## Crystals that contain gallium: band gaps

Using mBJ in VASP 6.6.1, we calculated the band gaps of 16 crystals that contain gallium, and the results are listed below. The geometries come from an earlier relaxation with PBE. Unlike the other columns, the mean atomic mass comes straight from the formula rather than from the calculations.

```
crystal,structure,mean atomic mass (u),band gap (eV)
Ga2TeS,Ima2,74.8,0.318
Li2AlGaGe2,R3m,42.6,0.491
GaInN2,R3m,53.1,1.044
AlGa6As5P2,Cm,63.0,1.720
GaIn2BiS6,R3,70.1,1.760
GaIn2P3,Cmc2_1,65.4,1.797
Al3Ga3In2N8,Pm,39.5,1.935
Sc2Al2GaN5,C2/m,28.4,2.013
Y2AlGaN4,Pmm2,41.3,2.101
AlGaIn2S6,Cm,51.9,2.104
YAl2GaN4,Cmmm,33.6,2.812
GaInO3,C2/m,46.5,3.252
LiMg6GaO8,P4/mmm,21.9,4.205
Li2GaInO4,C222_1,32.8,4.278
ScGaO3,C2/m,32.5,5.353
ScGaSi2O7,C2,25.7,5.856
```

The table spans band gap values from 0.318 eV for Ga2TeS up to 5.856 eV for ScGaSi2O7. On the whole, band gap and mean atomic mass pull in opposite directions here: where the band gap is larger, the mean atomic mass is usually lower. Exceptions exist. For GaIn2P3, the band gap is 1.797 eV and the mean atomic mass 65.4 u, for Li2AlGaGe2 they are 0.491 eV and 42.6 u, so the band gap of GaIn2P3 is larger while its mean atomic mass is higher. The 5 crystals that contain oxygen have a mean band gap of 4.589 eV. The rest average 1.645 eV.